Poisson's ratio, density, shear modulus and transverse speed of sound for crystals of space group Cmcm

The following 11 crystals of space group Cmcm are listed with their Poisson's ratio, density, shear modulus and transverse speed of sound, as calculated in SevenNet 0.13.0 with SevenNet-0.

\begin{tabular}{lrrrr}
\hline
crystal & Poisson's ratio & density (g/cm³) & shear modulus (GPa) & transverse speed of sound (km/s) \\
\hline
NaLiH4Cl2O2 & 0.28 & 1.7 & 10 & 2.433 \\
ThRbCuS3 & 0.32 & 4.9 & 12 & 1.555 \\
Ni2W & 0.39 & 13.4 & 59 & 2.102 \\
ZrHfAl6 & 0.37 & 5.2 & 29 & 2.362 \\
Rh2W & 0.41 & 14.8 & 57 & 1.973 \\
Ca4BiSbO & 0.29 & 4.5 & 20 & 2.109 \\
TiAl2O5 & 0.29 & 3.6 & 85 & 4.860 \\
Sc2SnO5 & 0.33 & 4.3 & 56 & 3.587 \\
MgZr2O5 & 0.32 & 4.3 & 55 & 3.581 \\
NbCrO4 & 0.33 & 4.3 & 32 & 2.727 \\
MgWO4 & 0.22 & 5.4 & 33 & 2.469 \\
\hline
\end{tabular}

Crystals with a higher density mostly have a lower transverse speed of sound. Against the tendency: density 4.3 g/cm³ for Sc2SnO5 and 1.7 g/cm³ for NaLiH4Cl2O2, transverse speed of sound 3.587 km/s and 2.433 km/s. The transverse speed of sound of Sc2SnO5 is thus higher despite its higher density.